## Band gap, formation energy and effective electron mass of crystals that contain titanium

The table covers 8 crystals that contain titanium. Their band gap, formation energy and effective electron mass were not measured but calculated, using revTPSS as implemented in VASP.

| crystal | structure | band gap (eV) | formation energy (eV/atom) | electron mass (mₑ) |
|---|---|---|---|---|
| TiO2 | P6_222 | 3.5 | -2.902 | 1.17 |
| Ti2PdPtSiGe | Pmm2 | 0.8 | -0.738 | 1.17 |
| Li2TiTeO6 | R3 | 2.5 | -2.032 | 0.99 |
| Mg2ZrTiO6 | P4/mmm | 0.6 | -2.501 | 0.27 |
| TiSi2SnO8 | Pmmm | 1.4 | -2.357 | 0.87 |
| TiGe4SnO12 | C2 | 3.2 | -1.869 | 0.49 |
| TiSi3Ge4 | P-43m | 0.4 | 0.262 | 0.41 |
| TiGe2O6 | C2/c | 3.4 | -2.104 | 1.68 |

A larger band gap tended to go with a larger effective electron mass in this table. Not every pair followed it. TiGe4SnO12 had a larger band gap than Ti2PdPtSiGe (3.2 eV against 0.8 eV), but an effective electron mass of 0.49 mₑ, which was smaller than the 1.17 mₑ of Ti2PdPtSiGe.